### Volume per atom and maximum zone-centre phonon frequency without LO shift of crystals that contain nickel from calculation

Listed below are 10 crystals that contain nickel, each with its volume per atom and maximum zone-centre phonon frequency without LO shift as calculated with PW91 in SIESTA 5.4.2.

| crystal | structure | volume per atom (Å³) | max. phonon at Γ, no LO shift (cm⁻¹) |
|---|---|---|---|
| TiNi | CsCl type | 13.6 | 204.7 |
| FeCoNiPt | Pmmm | 12.5 | 234.0 |
| NiCu3 | Cu3Au type | 11.5 | 284.6 |
| HfNiSi | half-Heusler | 16.2 | 307.2 |
| ZnNiS2 | C2/m | 16.7 | 352.3 |
| Al2NiRu | P4/mmm | 12.9 | 378.4 |
| Li2InNi | F-43m | 15.0 | 417.7 |
| Al2Ni | I4/mmm | 13.4 | 450.1 |
| Ni3B | R-3c | 10.1 | 663.0 |
| K2NiO2 | I4/mmm | 20.2 | 795.7 |

In this table the volume per atom and the maximum zone-centre phonon frequency without LO shift show no clear relation. PW91 usually gives volumes slightly larger than measured, and so densities slightly too low.